Maximum atomic spin moment and maximum gap near the Fermi level of zirconium-doped crystals

Below are maximum atomic spin moment and maximum gap near the Fermi level for 6 zirconium-doped crystals. Every value is a calculated result. The calculations used HSE06 and were run in the unnamed code. The calculations start from structures that had already been relaxed with r2SCAN.

```
crystal   crystal structure                      defect  max. spin moment of an atom (μB)  max. gap near the Fermi level (eV)
YS2                    C2/m  Zr-doped, cell of 24 atoms                             0.539                                1.81
Ba3V2O8                R-3m  Zr-doped, cell of 26 atoms                             0.443                                3.17
BiFeO3                  R3c  Zr-doped, cell of 40 atoms                             4.086                                1.43
ZnS                wurtzite  Zr-doped, cell of 36 atoms                             1.060                                2.70
YScTa2O8                 P2  Zr-doped, cell of 48 atoms                             0.075                                5.52
LaY3O6                 P3m1  Zr-doped, cell of 40 atoms                             0.149                                5.11
```

The data show an inverse tendency. A larger maximum gap near the Fermi level generally comes with a smaller maximum atomic spin moment. The tendency does not hold for every pair. For Zr-doped ZnS, the maximum gap near the Fermi level is larger than for Zr-doped YS2 (2.70 eV and 1.81 eV), but the maximum atomic spin moment is larger (1.060 μB and 0.539 μB). Of all crystals in the table, Zr-doped BiFeO3 has the largest maximum atomic spin moment, with 4.086 μB. Zr-doped YScTa2O8 has the smallest, with 0.075 μB. The mean maximum atomic spin moment is 0.254 μB for the 3 crystals that contain yttrium and 1.863 μB for all others.